The table below lists the mean nearest-neighbour distance, net spin moment per atom and density of 13 crystals of space group R3, as calculated with PBE in the unnamed plane-wave code.

```
crystal     mean nearest-neighbour distance (Å)  net moment per atom (μB)  density (g/cm³)
TiVMn2O6                                  1.928                       0.1            4.776
TiMn2SnO6                                 2.006                       0.0            5.301
ZnCuSn2O6                                 2.061                       0.1            6.496
Mn4SiGe3                                  2.393                       1.0            7.410
GaFeSb2O6                                 1.947                       0.5            5.725
TiNbMn2O6                                 1.983                       0.1            5.078
CoSbO3                                    2.058                       0.0            6.255
VMn2AlO6                                  1.918                       1.0            4.728
VMnCrAlO6                                 1.928                       0.9            4.732
MnBiO3                                    2.030                       0.2            8.246
TiFe2BiO6                                 1.995                       0.0            6.541
GaFeSbAsO6                                1.894                       0.5            5.152
Hf2FeAgO6                                 2.061                       0.5            8.194
```

A higher density is usually accompanied by a larger mean nearest-neighbour distance in this table. An exception is MnBiO3 compared with ZnCuSn2O6. Its density is higher: 8.246 g/cm³ versus 6.496 g/cm³. Its mean nearest-neighbour distance is smaller: 2.030 Å versus 2.061 Å. The mean nearest-neighbour distance ranges from 1.894 Å for GaFeSbAsO6 to 2.393 Å for Mn4SiGe3.